**Results for crystals of space group Ima2: band gap on the k-point mesh and maximum atomic spin moment**

This table gives the band gap on the k-point mesh and maximum atomic spin moment of 16 crystals of space group Ima2 as calculated with r2SCAN in VASP 6.6.1. Structural relaxation was not part of these runs. It had been done before, with PBE+U. Zero stands for any gap under 0.1 eV. The mean atomic mass in the table is not a calculated result but follows directly from the formula.

| crystal | mean atomic mass (u) | gap on the k-point mesh (eV) | max. spin moment of an atom (μB) |
|---|---|---|---|
| Ba2MnInO5 | 58 | 0.0 | 3.76 |
| MnNiPb2O5 | 68 | 0.0 | 3.55 |
| Ni2SnPbO7 | 50 | 0.0 | 1.08 |
| Sr2MnCoO5 | 41 | 0.0 | 3.69 |
| Sr2NiBiO5 | 58 | 0.0 | 1.63 |
| Sr2ScCrO5 | 39 | 0.2 | 2.78 |
| Ca2GaCoO5 | 32 | 0.5 | 2.88 |
| NbVMn2O7 | 33 | 0.5 | 4.55 |
| Ba2CrCoO5 | 52 | 0.7 | 2.52 |
| Li2InCoF7 | 29 | 1.5 | 2.75 |
| Ca2CrGaO5 | 31 | 1.7 | 2.79 |
| Ta2MnCdO7 | 58 | 1.9 | 4.59 |
| NbVZn2O7 | 35 | 2.0 | 0.00 |
| Na2ZnFeF7 | 27 | 2.2 | 4.29 |
| ZnCrTl2F7 | 60 | 2.5 | 2.87 |
| Na2CaFeF7 | 25 | 2.8 | 4.30 |

For this set of crystals, knowing the maximum atomic spin moment says little about the band gap on the k-point mesh. For the 5 crystals that contain manganese, the maximum atomic spin moment averages 4.03 μB. The others average 2.54 μB. The maximum atomic spin moment spans from 0.00 μB for NbVZn2O7 to 4.59 μB for Ta2MnCdO7. Although Ca2GaCoO5 (2.88 μB) and ZnCrTl2F7 (2.87 μB) hardly differ in maximum atomic spin moment, the band gap on the k-point mesh is 0.5 eV for the first and 2.5 eV for the second.